**Computed mean nearest-neighbour distance, lattice parameter c, band gap and formation energy of selected crystals of space group Fmmm that contain gold**

Calculations with PBEsol in VASP provided the mean nearest-neighbour distance, lattice parameter c, band gap and formation energy of the 6 crystals of space group Fmmm that contain gold in the table.

```
crystal	mean nearest-neighbour distance (Å)	c (Å)	band gap (eV)	formation energy (eV/atom)
Li2CuAuO2	1.91	12.595	1.2	-1.1293
CdAuSi	2.67	9.564	0.0	0.1290
Cs2AgAuBr2Cl4	2.64	11.042	0.5	-1.1188
Li2AgAuO2	1.99	13.034	1.4	-1.0478
Mn4Al8Co2CuAu	2.52	12.827	0.0	-0.3337
Cs2AgAuO2	2.32	14.574	1.3	-0.8507
```

- Among the listed crystals, the lattice parameter c is largest for Cs2AgAuO2 (14.574 Å) and smallest for CdAuSi (9.564 Å).
- In general, the band gap is larger where the lattice parameter c is larger.
- Mn4Al8Co2CuAu and Cs2AgAuBr2Cl4 do not follow this trend. Mn4Al8Co2CuAu has the larger lattice parameter c (12.827 Å against 11.042 Å), but its band gap is smaller (0.0 eV against 0.5 eV).
- For the 3 crystals that contain oxygen, the mean lattice parameter c is 13.401 Å. For the remaining crystals it is 11.144 Å.

It cannot be concluded from these calculations that all of the crystals can be made. Some have not been realized outside computation.